Table: formation energy, density and bulk modulus for crystals that contain germanium

We ran MACE-MPA-0 calculations in MACE on 10 crystals that contain germanium and collected their formation energy, density and bulk modulus in the table below. The mean atomic mass column is taken from the formula, not from any of the runs.

| crystal | structure | formation energy (eV/atom) | mean atomic mass (u) | density (g/cm³) | bulk modulus (GPa) |
|---|---|---|---|---|---|
| Mg3Si2GeAs6 | P31m | -0.18 | 54.3 | 3.50 | 43 |
| Si2Ge3Sn | Cm | 0.07 | 65.5 | 4.54 | 63 |
| Si3Ge2Sn | P3m1 | 0.07 | 58.0 | 4.10 | 69 |
| Ge2CO6 | C2 | -1.51 | 28.1 | 3.98 | 74 |
| FeSiGe | Fmmm | -0.11 | 52.2 | 6.46 | 107 |
| Ti2Ta2Si3Ge | Pmm2 | -0.37 | 76.8 | 8.05 | 136 |
| Ru2Os2GeSn3 | P1 | 0.08 | 126.4 | 12.56 | 160 |
| GeB4 | R-3m | 0.29 | 23.2 | 4.02 | 166 |
| NbReSi2Ge2 | Cm | -0.25 | 80.1 | 9.18 | 174 |
| HfWSiGe | Pmmm | -0.06 | 115.8 | 11.71 | 183 |

No crystal in the table has a bulk modulus above that of HfWSiGe (183 GPa) or below that of Mg3Si2GeAs6 (43 GPa). Where the bulk modulus is higher, the density is usually higher too.

An exception to watch for is GeB4. Its bulk modulus of 166 GPa is above the 107 GPa of FeSiGe, and still its density (4.02 g/cm³) is lower than that of FeSiGe (6.46 g/cm³). A further exception comes from comparing Ge2CO6 with Si2Ge3Sn. For bulk modulus, Ge2CO6 reaches 74 GPa and Si2Ge3Sn reaches 63 GPa, so the bulk modulus of Ge2CO6 is higher. Even so, the density of Ge2CO6 (3.98 g/cm³) is lower than that of Si2Ge3Sn (4.54 g/cm³).

Keep in mind that these calculations say nothing about whether every one of these crystals can actually be made. Some exist only on paper.